The table lists the change in volume per atom and distance to the site's neighbours of 10 point defects in crystals that contain indium, which we calculate with WC in SIESTA.

| crystal | crystal structure | defect | change in volume (%) | mean distance to neighbours (Å) |
|---|---|---|---|---|
| InBi | P4/nmm | 12.5% Sn | −1.58 | 3.18 |
| InAs | zinc blende | Te-doped, cell of 32 atoms | 2.13 | 2.83 |
| InCuTe2 | I-42d | 5% Bi | 0.27 | 2.74 |
| InSb | zinc blende | Ti-doped, cell of 32 atoms | −0.74 | 2.71 |
| GaIn3P4 | R3m | 6.25% Se | 1.67 | 2.66 |
| AlIn3SbAsP2 | Pm | 16.7% Zn | −3.94 | 2.51 |
| AlGaIn2As4 | R3m | 25% Ge | −1.12 | 2.50 |
| InN | zinc blende | C-doped, cell of 32 atoms | 0.39 | 2.18 |
| GaInO3 | P6_3/mmc | 25% Ge | −0.99 | 2.16 |
| ScAl2InN4 | R-3m | 12.5% Si | −0.68 | 2.01 |

In this table the distance to the site's neighbours and the change in volume per atom show no clear relation. The distance to the site's neighbours is largest for InBi with 12.5% Sn, at 3.18 Å, and smallest for ScAl2InN4 with 12.5% Si, at 2.01 Å. Close values of the distance to the site's neighbours (2.51 Å for AlIn3SbAsP2 with 16.7% Zn, 2.50 Å for AlGaIn2As4 with 25% Ge) do not bring close values of the change in volume per atom, which are −3.94 % and −1.12 %.